Listed below are the calculated minimum direct gaps of 7 crystals that contain sulfur. The calculations were done with PBE in VASP. The crystal structures used here had been relaxed beforehand with PBE+D3(BJ). Unlike the other columns, the mean atomic mass does not come from the calculations but simply from the formula.

| crystal | structure | mean atomic mass (u) | minimum direct gap (eV) |
|---|---|---|---|
| ZrS2 | CdI2 type | 51.8 | 1.41 |
| ScGaS3 | P3m1 | 42.2 | 1.27 |
| Ga2SeS | P6_3mc | 62.6 | 1.15 |
| Sn3Se2S4 | C2/m | 71.4 | 1.06 |
| Mo2Se3S | P-3m1 | 76.8 | 0.87 |
| In2SeS | P3m1 | 85.2 | 0.52 |
| BiSbS3 | C2/m | 85.4 | 0.27 |

In most cases, a larger minimum direct gap goes together with a lower mean atomic mass. ZrS2 is an exception to this trend: its minimum direct gap is larger than that of ScGaS3 (1.41 eV against 1.27 eV), yet its mean atomic mass is higher (51.8 u against 42.2 u). Of all entries, ZrS2 shows the largest minimum direct gap, at 1.41 eV, while BiSbS3 shows the smallest minimum direct gap, at 0.27 eV.